# Calculated band gaps of crystals of space group Immm

For 9 crystals of space group Immm, the band gaps were calculated with PBE using FLEUR MaX-R8.1. The results are given in the table below. These calculations were performed on structures previously relaxed with LDA. The values of mean atomic mass were taken from the formulas and were not part of the computed results.

\begin{tabular}{lrr}
\hline
crystal & mean atomic mass (u) & band gap (eV) \\
\hline
Mg4ZnO5 & 24.26 & 3.56 \\
TiGeO4 & 30.75 & 3.17 \\
Mg4CdO5 & 28.96 & 2.53 \\
SiGeSn2O8 & 38.84 & 1.85 \\
Mg4HgO5 & 37.78 & 0.94 \\
Co4Cu & 59.86 & 0.00 \\
TaNb2CN2 & 67.80 & 0.00 \\
CoNi2Si6 & 38.31 & 0.00 \\
Co3Cu2 & 60.78 & 0.00 \\
\hline
\end{tabular}

In the series Mg4ZnO5 3.56 eV, Mg4CdO5 2.53 eV, Mg4HgO5 0.94 eV, where only one element changed down a group, the band gap decreased at each step. The band gap tended to be smaller where the mean atomic mass was higher, with some exceptions. An exception was TiGeO4, whose mean atomic mass of 30.75 u exceeded the 28.96 u of Mg4CdO5, while its band gap of 3.17 eV was larger than the 2.53 eV of Mg4CdO5.